### Computed band gaps for crystals that contain oxygen

For 8 crystals that contain oxygen, I calculated the band gaps with WC as implemented in GPAW. The results are collected in the following table. The structures used here are those obtained from an earlier relaxation with PBE. Note on the mean atomic mass: it follows from the formula and does not depend on the calculations.

```
crystal    structure  band gap (eV)  mean atomic mass (u)
LiMnFeO4        Imma            0.0                  26.0
NbVMo2O8        Cmm2            0.0                  38.6
CdSn5O6           Cm            0.5                  66.8
SnO2            Pbcn            0.9                  50.2
In2GeSnO7         Cm            1.3                  48.5
KNbO3           P4mm            1.5                  36.0
Li2TaNbO6        R-3            2.7                  38.4
AlGaO3            Cm            2.8                  28.9
```

The mean atomic masses show no clear dependence on the band gaps in this table.